# Calculated effective electron mass, band gap and effective hole mass for crystals of four elements

For 11 crystals of four elements, effective electron mass, band gap and effective hole mass were calculated with rev-vdW-DF2, using CP2K. The results are collected below. The crystal structures had been relaxed with PBEsol before these calculations. The mean atomic masses were not computed but derived from the formulas.

```
crystal      structure  mean atomic mass (u)  electron mass (mₑ)  band gap (eV)  hole mass (mₑ)
Ba2ScNbO6         Pmm2                    51                0.92          1.253           1.695
ZrSi4GeN8           Pm                    28                0.76          2.516           1.270
BaHfAl2O6       P4/mmm                    47                0.51          2.100           2.043
GaInTl2Se4       I-42m                   114                0.39          0.366           0.450
Sc2AlGa2N5         R3m                    33                0.36          0.728           0.667
Sc2InBN4          P2/m                    34                0.29          0.313           0.648
Li2CdSnS4       Pmn2_1                    47                0.26          2.007           0.757
LuAlGa2S6           R3                    53                0.22          1.261           0.896
Al2Ga9InN12         Cm                    40                0.18          1.951           0.442
AlGa9In2N12         Cm                    44                0.15          1.486           0.438
Al2GaIn3N6          Cm                    46                0.14          0.916           0.375
```

Effective hole mass and effective electron mass mostly change together, with larger effective hole masses going along with larger effective electron masses. The trend does not always hold. LuAlGa2S6 has a larger effective hole mass than GaInTl2Se4 (0.896 mₑ against 0.450 mₑ), yet its effective electron mass is smaller: 0.22 mₑ compared with 0.39 mₑ.

Ba2ScNbO6 has the largest effective electron mass in the table (0.92 mₑ), and Al2GaIn3N6 has the smallest effective electron mass (0.14 mₑ). A mean effective electron mass of 0.24 mₑ holds for the 6 crystals that contain gallium. The rest average 0.55 mₑ.